Calculated elastic constant C33 and maximum zone-centre phonon frequency without LO shift of crystals that contain aluminium

The table gives the elastic constant C33 and maximum zone-centre phonon frequency without LO shift calculated for 19 crystals that contain aluminium. The calculations were performed with SevenNet 0.13.0 at the SevenNet-0 level.

```
crystal               C33 (GPa)  max. phonon at Γ, no LO shift (cm⁻¹)
YAlO3 (R3m)                 274                                 676.0
AlN (wurtzite)              326                                 671.5
Al7Sb2P5 (R3m)              121                                 420.8
ScAlCd4O7 (P6_3/mmc)        208                                 601.9
Al8Co (I4/mmm)              118                                 288.6
LaAl2Pb2 (P-3m1)             68                                 223.2
AlCoAg (P3m1)               225                                 400.1
Zr4AlInC2 (P-6m2)           184                                 488.6
Ca2Al3As3 (P4mm)             72                                 265.4
BaAl2SnO6 (P4/mmm)          283                                 775.2
AlBi3O6 (R3)                 78                                 595.1
AlInO3 (R3m)                284                                 638.0
Ba2TaAlO6 (P4/mmm)          201                                 665.8
MnAl3Ni4 (Im-3m)            154                                 302.8
AlAuTeSe (R3m)               49                                 359.1
AlB4N5 (R3m)                786                                1252.0
LaAl2BiO6 (P-3m1)           249                                 824.2
MnZnCrAl9 (P-6m2)           114                                 365.2
VMnZnAl9 (P-6m2)            103                                 355.9
```

The highest maximum zone-centre phonon frequency without LO shift in the table is found for AlB4N5 (1252.0 cm⁻¹), and the lowest for LaAl2Pb2 (223.2 cm⁻¹). Crystals with a higher elastic constant C33 tend to have a higher maximum zone-centre phonon frequency without LO shift as well.

Contrary to this tendency, MnAl3Ni4 has a higher elastic constant C33 than AlBi3O6 (154 GPa against 78 GPa), while its maximum zone-centre phonon frequency without LO shift is lower (302.8 cm⁻¹ against 595.1 cm⁻¹). When the crystals are grouped, the 7 that contain oxygen show a mean maximum zone-centre phonon frequency without LO shift of 682.3 cm⁻¹, while the remainder show 449.4 cm⁻¹.